Crystals of space group Pm: calculated density, mean nearest-neighbour distance and formation energy

We calculated the density, mean nearest-neighbour distance and formation energy of 9 crystals of space group Pm with SCAN in VASP. The table gives the values.

| crystal | density (g/cm³) | mean nearest-neighbour distance (Å) | formation energy (eV/atom) |
|---|---|---|---|
| Sr2SeSO6 | 4.34 | 1.82 | -2.3000 |
| GaIn3SbAs3 | 5.57 | 2.58 | -0.2395 |
| Hf2WMoO10 | 7.44 | 1.87 | -2.7832 |
| Cd4TeSe2S | 5.46 | 2.62 | -0.6372 |
| Mg2BeCd2HgS6 | 4.20 | 2.35 | -1.0052 |
| W2Mo2Si5Ge3 | 9.15 | 2.59 | -0.2378 |
| GaIn3As3P | 5.33 | 2.51 | -0.3196 |
| PdPt2RuGe4 | 11.80 | 2.46 | -0.5708 |
| Zr2HfMoSi4 | 7.22 | 2.54 | -0.6775 |

The mean nearest-neighbour distance and the formation energy mostly rose together: crystals with a larger mean nearest-neighbour distance generally showed a higher formation energy. Against this tendency, Cd4TeSe2S had a larger mean nearest-neighbour distance than GaIn3SbAs3 (2.62 Å against 2.58 Å) but a formation energy that was lower (-0.6372 eV/atom against -0.2395 eV/atom). The formation energy ranged from -2.7832 eV/atom for Hf2WMoO10 to -0.2378 eV/atom for W2Mo2Si5Ge3, so these two crystals had the lowest and the highest formation energy in the set.